# Crystals that contain tantalum: minimum optical phonon frequency and Debye temperature

The table below lists the minimum optical phonon frequency and Debye temperature of 7 crystals that contain tantalum, all calculated with PBEsol in the unnamed code.

```
crystal           min. optical phonon at Γ (cm⁻¹)  elastic Debye temperature (K)
TaAg5 (C2/m)                                 71.5                          257.1
HfTa2NbC4 (C2/m)                            116.5                          614.8
TaNbC2 (P4/nmm)                             125.7                          652.9
TaAl3 (I4/mmm)                              162.7                          521.0
Ti2TaWN2 (P4mm)                              78.0                          458.3
TaW3Mo (Fmm2)                                75.3                          363.7
ZrTaGe2 (P4/mmm)                             70.2                          319.6
```

The Debye temperature ranges from 257.1 K for TaAg5 up to 652.9 K for TaNbC2. There is a clear tendency here: where the Debye temperature is higher, the minimum optical phonon frequency is usually higher too. Compare HfTa2NbC4 and TaAl3. HfTa2NbC4 has the higher Debye temperature, 614.8 K against 521.0 K. But its minimum optical phonon frequency, 116.5 cm⁻¹, is lower than the 162.7 cm⁻¹ of TaAl3.